The table below lists the lattice parameter a, basal-plane phonon-limited resistivity at 300 K and shear modulus of 9 crystals of space group P-3m1 that contain nitrogen, all calculated with PBEsol in the unnamed code.

```
crystal    a (Å)  basal-plane phonon-limited resistivity at 300 K (μΩ cm)  shear modulus (GPa)
ZrHf2C2N  3.2509                                                      9.1               192.41
Zr3C2N    3.2777                                                     10.3               183.38
Ti3C2N    3.0143                                                     10.8               209.54
HfTi2CN2  3.0885                                                     14.4               187.13
HfTi2C2N  3.0949                                                     14.4               199.88
VMo3N4    2.8140                                                     16.4               238.38
HfTi2N3   3.0598                                                     18.8               186.56
TiTaN2    2.9035                                                     19.1               215.72
TiNbN2    2.9396                                                     60.8               166.38
```

A higher basal-plane phonon-limited resistivity at 300 K generally goes along with a smaller lattice parameter a in this set. An example of an exception is provided by TiNbN2 and VMo3N4. The basal-plane phonon-limited resistivity at 300 K is higher for TiNbN2 (60.8 μΩ cm) than for VMo3N4 (16.4 μΩ cm), but the lattice parameter a is larger for TiNbN2, at 2.9396 Å against 2.8140 Å.